For 10 crystals of two elements, we calculated the band gaps with PBEsol+D3, using GPAW 26.7.0, and collect the results here. The structures had been relaxed beforehand with PBE. The mean atomic mass is not a calculated result but follows from the formula.

\begin{tabular}{lrrr}
\hline
crystal & structure & band gap (eV) & mean atomic mass (u) \\
\hline
SnAs & rock salt & 0.0 & 96.8 \\
Ag3Sb & Pmmn & 0.0 & 111.3 \\
SiO2 & C222\_1 & 6.2 & 20.0 \\
SiO2 & P6\_222 & 5.5 & 20.0 \\
SiC & P6\_3mc & 1.9 & 20.0 \\
SiO2 & P4\_12\_12 & 5.5 & 20.0 \\
Ga2Te3 & Cc & 0.7 & 104.4 \\
GaP & zinc blende & 1.6 & 50.3 \\
SiO2 & rutile & 5.0 & 20.0 \\
K2Se & antifluorite & 2.0 & 52.4 \\
\hline
\end{tabular}

Taken as a group, the 4 crystals that contain oxygen have a mean band gap of 5.5 eV, while the others have one of 1.0 eV. Across the table, band gap and mean atomic mass mostly move in opposite directions, a larger band gap usually meaning a lower mean atomic mass. Ga2Te3 runs against this trend: its band gap is larger than that of SnAs (0.7 eV against 0.0 eV), yet its mean atomic mass, at 104.4 u, is higher than the 96.8 u of SnAs.